## Density, volume per atom and formation energy of crystals of space group Pbcn that contain oxygen

This page collects calculated density, volume per atom and formation energy for 11 crystals of space group Pbcn that contain oxygen. The calculations used SevenNet-0 in SevenNet 0.13.0. The mean atomic mass follows directly from each formula.

```json
[
  {"crystal": "Al2O3", "density (g/cm³)": 3.951, "volume per atom (Å³)": 8.6, "mean atomic mass (u)": 20, "formation energy (eV/atom)": -2.956},
  {"crystal": "TiO2", "density (g/cm³)": 4.209, "volume per atom (Å³)": 10.5, "mean atomic mass (u)": 27, "formation energy (eV/atom)": -3.072},
  {"crystal": "SiO2", "density (g/cm³)": 4.212, "volume per atom (Å³)": 7.9, "mean atomic mass (u)": 20, "formation energy (eV/atom)": -2.578},
  {"crystal": "NbAlO4", "density (g/cm³)": 4.899, "volume per atom (Å³)": 10.4, "mean atomic mass (u)": 31, "formation energy (eV/atom)": -2.772},
  {"crystal": "Y2O3", "density (g/cm³)": 5.178, "volume per atom (Å³)": 14.5, "mean atomic mass (u)": 45, "formation energy (eV/atom)": -3.530},
  {"crystal": "GeO2", "density (g/cm³)": 6.088, "volume per atom (Å³)": 9.5, "mean atomic mass (u)": 35, "formation energy (eV/atom)": -1.622},
  {"crystal": "Ga2O3", "density (g/cm³)": 6.352, "volume per atom (Å³)": 9.8, "mean atomic mass (u)": 37, "formation energy (eV/atom)": -1.801},
  {"crystal": "SnO2", "density (g/cm³)": 6.737, "volume per atom (Å³)": 12.4, "mean atomic mass (u)": 50, "formation energy (eV/atom)": -1.673},
  {"crystal": "In2O3", "density (g/cm³)": 7.170, "volume per atom (Å³)": 12.9, "mean atomic mass (u)": 56, "formation energy (eV/atom)": -1.576},
  {"crystal": "TaAlO4", "density (g/cm³)": 7.317, "volume per atom (Å³)": 10.3, "mean atomic mass (u)": 45, "formation energy (eV/atom)": -2.960},
  {"crystal": "PbO2", "density (g/cm³)": 9.155, "volume per atom (Å³)": 14.5, "mean atomic mass (u)": 80, "formation energy (eV/atom)": -0.864}
]
```

Where the volume per atom is larger, the mean atomic mass is usually higher too. Compare TiO2 (volume per atom 10.5 Å³, mean atomic mass 27 u) with Ga2O3 (volume per atom 9.8 Å³, mean atomic mass 37 u). Here the crystal with the larger volume per atom has the lower mean atomic mass. The series SiO2 7.9 Å³, GeO2 9.5 Å³, SnO2 12.4 Å³, PbO2 14.5 Å³ changes one element down a group. The volume per atom goes up with every step.